Volume per atom and density of crystals of two elements

The following 10 crystals of two elements were calculated with PBE+D3 in ABINIT, and the table reports their volume per atom and density. Of the quantities listed, the mean atomic mass is the one determined by the formula and not by the calculations.

```json
[
  {"crystal": "TiB2 (P6/mmm)", "mean atomic mass (u)": 23, "volume per atom (Å³)": 8.38, "density (g/cm³)": 4.59},
  {"crystal": "PdPt (R-3m)", "mean atomic mass (u)": 151, "volume per atom (Å³)": 14.85, "density (g/cm³)": 16.86},
  {"crystal": "PbO (P4/nmm)", "mean atomic mass (u)": 112, "volume per atom (Å³)": 20.97, "density (g/cm³)": 8.84},
  {"crystal": "AgAu (P4/mmm)", "mean atomic mass (u)": 152, "volume per atom (Å³)": 17.05, "density (g/cm³)": 14.85},
  {"crystal": "MgB2 (P6/mmm)", "mean atomic mass (u)": 15, "volume per atom (Å³)": 9.37, "density (g/cm³)": 2.71},
  {"crystal": "NbRh (P4/mmm)", "mean atomic mass (u)": 98, "volume per atom (Å³)": 15.34, "density (g/cm³)": 10.60},
  {"crystal": "CdSe (wurtzite)", "mean atomic mass (u)": 96, "volume per atom (Å³)": 28.57, "density (g/cm³)": 5.56},
  {"crystal": "LiO (P4/mmm)", "mean atomic mass (u)": 11, "volume per atom (Å³)": 7.16, "density (g/cm³)": 2.66},
  {"crystal": "SnSe2 (CdI2 type)", "mean atomic mass (u)": 92, "volume per atom (Å³)": 26.74, "density (g/cm³)": 5.73},
  {"crystal": "PtMo (WC type)", "mean atomic mass (u)": 146, "volume per atom (Å³)": 15.09, "density (g/cm³)": 16.01}
]
```

The mean atomic masses and densities broadly follow each other: where the mean atomic mass is higher, the density is mostly higher too. PbO and NbRh run counter to this tendency. PbO has the higher mean atomic mass of the two, 112 u against 98 u, but a lower density, 8.84 g/cm³ against 10.60 g/cm³. Density is mean atomic mass over volume per atom. For PbO, the volume per atom of 20.97 Å³ exceeds the 15.34 Å³ of NbRh by enough to make PbO the less dense of the two, even though its atoms are heavier. The densities range from 2.66 g/cm³ for LiO to 16.86 g/cm³ for PdPt.